**Computed volume per atom and density for a set of crystals of space group P3m1**

Listed below are the volume per atom and density of 15 crystals of space group P3m1, each of them calculated at the PBE level with VASP.

| crystal | volume per atom (Å³) | density (g/cm³) |
|---|---|---|
| Ti2V3MoN6 | 9.26 | 6.4 |
| Hf3Cr3CN5 | 10.44 | 10.2 |
| Ta4NbWC6 | 11.11 | 13.4 |
| TaCrN2 | 11.82 | 9.2 |
| TiMoC | 12.65 | 6.8 |
| TaWC | 13.27 | 15.7 |
| ZrNb3Mo2C3 | 13.99 | 7.9 |
| Ba2SrZrSn2O9 | 14.60 | 6.3 |
| AlGa2SbN2 | 16.89 | 5.2 |
| YZnCuP2 | 17.94 | 5.2 |
| BaSrSnPbO6 | 19.23 | 5.6 |
| Zn6TeSeS4 | 22.20 | 4.5 |
| MgZn4Cd3Se8 | 26.28 | 5.0 |
| Cd6TeSe2S3 | 28.92 | 5.1 |
| ZnCd3Te4 | 34.58 | 5.5 |

As a rough tendency, rather than a strict rule, the density is lower for those crystals whose volume per atom is larger. The comparison between TaWC and Ti2V3MoN6 does not fit this picture. The volume per atom of TaWC is 13.27 Å³, larger than the 9.26 Å³ of Ti2V3MoN6, but the density of TaWC is higher, at 15.7 g/cm³ compared with 6.4 g/cm³.

In TaWC, the atoms take up more room than in Ti2V3MoN6, yet TaWC is the denser of the two. The explanation lies in the mean atomic mass, which amounts to 125.60 u in TaWC as against 35.71 u in Ti2V3MoN6. Of all the crystals listed, TaWC shows the highest density (15.7 g/cm³), while the lowest density belongs to Zn6TeSeS4 (4.5 g/cm³). For the 3 crystals that contain tantalum, the density averages 12.8 g/cm³, whereas for the remaining crystals it averages 6.1 g/cm³.